Table of lattice parameter c, minimum direct gap, maximum zone-centre phonon frequency without LO shift and minimum optical phonon frequency for crystals of space group Cmc2_1 that contain nitrogen

The table lists lattice parameter c, minimum direct gap, maximum zone-centre phonon frequency without LO shift and minimum optical phonon frequency for 6 crystals of space group Cmc2_1 that contain nitrogen, calculated with PBE in the unnamed plane-wave code.

| crystal | c (Å) | minimum direct gap (eV) | max. phonon at Γ, no LO shift (cm⁻¹) | min. optical phonon at Γ (cm⁻¹) |
|---|---|---|---|---|
| Sc3BN4 | 4.489 | 1.3 | 1013.63 | −351.0 |
| NaGe2N3 | 5.190 | 2.4 | 865.73 | 147.3 |
| Ti2N2O | 5.463 | 2.2 | 847.56 | 113.6 |
| Al3BN4 | 4.763 | 3.9 | 841.58 | 228.2 |
| In3BN4 | 5.171 | 0.3 | 705.90 | 73.7 |
| Al2InN3 | 5.249 | 2.2 | 693.35 | 126.0 |

At 3.9 eV, the minimum direct gap of Al3BN4 is the largest minimum direct gap in the table. At 0.3 eV, that of In3BN4 is the smallest minimum direct gap. On the whole, the minimum optical phonon frequency is higher where the minimum direct gap is larger. Sc3BN4 is an exception: its minimum direct gap is larger than that of In3BN4 (1.3 eV against 0.3 eV), yet its minimum optical phonon frequency is lower (−351.0 cm⁻¹ against 73.7 cm⁻¹).

Negative frequencies in this table denote imaginary frequencies. They indicate that the structure is not stable in this form.